This table covers 7 nitrogen vacancies. Its columns show the outward shift of the neighbours and defect formation energy. Each value is the result of a calculation with PET-OMat-S, done in UPET.

```json
[
  {"crystal": "ZrTi2N3", "crystal structure": "P-3m1", "defect": "N vacancy (next to 6 Ti), cell of 23 atoms", "mean outward shift of neighbours (Å)": 0.1, "defect formation energy (eV)": 2.716},
  {"crystal": "Ti2CrN3", "crystal structure": "P-3m1", "defect": "N vacancy (next to 6 Ti), cell of 23 atoms", "mean outward shift of neighbours (Å)": 0.1, "defect formation energy (eV)": 2.486},
  {"crystal": "NbMoCN", "crystal structure": "P3m1", "defect": "N vacancy, cell of 35 atoms", "mean outward shift of neighbours (Å)": 0.1, "defect formation energy (eV)": 2.212},
  {"crystal": "Sc5GaN6", "crystal structure": "Amm2", "defect": "N vacancy (site 5 of 6), cell of 23 atoms", "mean outward shift of neighbours (Å)": 0.1, "defect formation energy (eV)": 2.417},
  {"crystal": "Si3Ge3N8", "crystal structure": "Imm2", "defect": "N vacancy (site 4 of 4), cell of 27 atoms", "mean outward shift of neighbours (Å)": 0.0, "defect formation energy (eV)": 3.439},
  {"crystal": "Al2GaN3", "crystal structure": "P3m1", "defect": "N vacancy (site 3 of 6), cell of 47 atoms", "mean outward shift of neighbours (Å)": 0.0, "defect formation energy (eV)": 3.041},
  {"crystal": "Al2Ga4PN5", "crystal structure": "P3m1", "defect": "N vacancy (site 5 of 5), cell of 35 atoms", "mean outward shift of neighbours (Å)": 0.0, "defect formation energy (eV)": 4.363}
]
```

There is a clear trend. A larger outward shift of the neighbours tends to come with a lower defect formation energy. A few crystals may break it. The defect formation energy ranges from 2.212 eV for the N vacancy in NbMoCN up to 4.363 eV for the N vacancy in Al2Ga4PN5. The defects are neutral. Their energies are for atoms exchanged with the pure elements.